Given below: formation energy, volume per atom and density of 15 crystals that contain potassium. All values were calculated with PET-OMat-S+D3(BJ), using UPET 0.3.1.

```
crystal      structure  formation energy (eV/atom)  volume per atom (Å³)  density (g/cm³)
KAgBr2            Pmmn                     -1.2112                  28.9              4.4
K3LiGe4           Pnma                     -0.2701                  28.4              3.0
K3Na2Cl5          Immm                     -2.1458                  27.1              2.1
KLaBrN             R3m                     -1.5340                  24.9              4.5
RbKLa2S4          C2/m                     -2.0288                  29.1              3.8
K2Ag4IBrCl4         Pm                     -1.0470                  28.6              4.2
KAlTe2          I4/mcm                     -0.7816                  31.0              4.3
K2PtCl4         P4/mmm                     -1.5669                  28.6              3.4
RbKIBr          P4/mmm                     -1.8588                  42.4              3.2
KBaI3           P4/mbm                     -1.8450                  53.4              3.5
K2BrCl            R-3m                     -2.1130                  33.0              2.4
CsKSn2Cl6       P4/mmm                     -1.6734                  34.0              3.0
K4PbSeC            R3m                      0.0252                  36.8              2.9
KBaI3             Pnma                     -1.9270                  47.5              3.9
KMgSb           P4/nmm                     -0.5876                  30.7              3.3
```

KBaI3 (P4/mbm) has the largest volume per atom in the table, 53.4 Å³, and KLaBrN the smallest, 24.9 Å³. No clear link between formation energy and volume per atom is visible here. Mean volume per atom: 43.0 Å³ for the 4 crystals that contain iodine, 30.2 Å³ for the rest.